The following 14 crystals that contain oxygen are shown with minimum optical phonon frequency and density. The calculations used MACE-MPA-0 and were run in MACE.

<table>
<tr><th>crystal</th><th>structure</th><th>min. optical phonon at Γ (cm⁻¹)</th><th>density (g/cm³)</th></tr>
<tr><td>TaIrO4</td><td>Pmn2_1</td><td>41.32</td><td>10.4</td></tr>
<tr><td>Ti2SnPb3O9</td><td>P4/mmm</td><td>-180.48</td><td>8.3</td></tr>
<tr><td>ZrSn2Pb3O9</td><td>Cmm2</td><td>-64.00</td><td>8.3</td></tr>
<tr><td>FeRuBi2O6</td><td>R-3m</td><td>-210.54</td><td>8.2</td></tr>
<tr><td>NbAg2OsO6</td><td>R-3</td><td>65.37</td><td>8.1</td></tr>
<tr><td>In3Cu5O4</td><td>Cm</td><td>-82.39</td><td>6.1</td></tr>
<tr><td>VSnO2</td><td>R-3m</td><td>57.31</td><td>5.9</td></tr>
<tr><td>Sr2MgBiO6</td><td>Fm-3m</td><td>-172.63</td><td>5.8</td></tr>
<tr><td>LaAgO2</td><td>R-3m</td><td>90.23</td><td>5.8</td></tr>
<tr><td>TiV2WO8</td><td>Pm</td><td>-40.65</td><td>5.7</td></tr>
<tr><td>MgZr2ZnO6</td><td>Cm</td><td>57.46</td><td>5.3</td></tr>
<tr><td>CdSiCO</td><td>P3m1</td><td>-250.96</td><td>5.0</td></tr>
<tr><td>TiNbVO6</td><td>Cm</td><td>-74.91</td><td>4.4</td></tr>
<tr><td>CaTiSeO2</td><td>P3m1</td><td>144.18</td><td>4.3</td></tr>
</table>

The density and the minimum optical phonon frequency show no clear relation here.

Negative frequencies in the table stand for imaginary ones. An imaginary frequency means the structure is not stable in this form.